**Table of volume per atom and Young's modulus for crystals of three elements**

The following data cover 15 crystals of three elements. For each, the table gives the volume per atom and Young's modulus, calculated with PBEsol in Quantum ESPRESSO.

```
crystal          structure  volume per atom (Å³)  Young's modulus (GPa)
CsPbCl3   cubic perovskite                35.324                   26.6
Zn2GeO4              I-42d                12.021                  100.3
Hf3NbC4              Pm-3m                11.888                  487.8
CaSO4                F-43m                25.259                   15.7
La2AsP              P4/mmm                27.633                  110.3
TiMoN2                Imm2                 9.581                  611.4
Mg5ZnSe6              C2/m                19.911                  105.3
Al7As6P                R3m                22.531                  102.8
FeW2B2                Immm                10.110                  541.7
Mg8SiGe3             Pm-3m                21.354                  101.5
ScCuAs2             P4/nmm                16.373                  143.4
SrHfS3    cubic perovskite                23.873                  104.0
NaBiS2                R-3m                23.468                   65.6
Sr4S3O               Pm-3m                24.565                   93.4
Mg3Te2Se              Imm2                30.774                   34.5
```

Of the crystals listed, TiMoN2 has the highest Young's modulus, at 611.4 GPa, and CaSO4 has the lowest Young's modulus, at 15.7 GPa. The volume per atom and the Young's modulus tend to run in opposite directions here. Where the volume per atom is larger, the Young's modulus is mostly lower. One exception is La2AsP. Its volume per atom is larger than that of Zn2GeO4 (27.633 Å³ against 12.021 Å³), yet its Young's modulus is higher (110.3 GPa against 100.3 GPa). Zn2GeO4 and Hf3NbC4 have nearly the same volume per atom (12.021 Å³ and 11.888 Å³), but clearly different Young's moduli: 100.3 GPa and 487.8 GPa.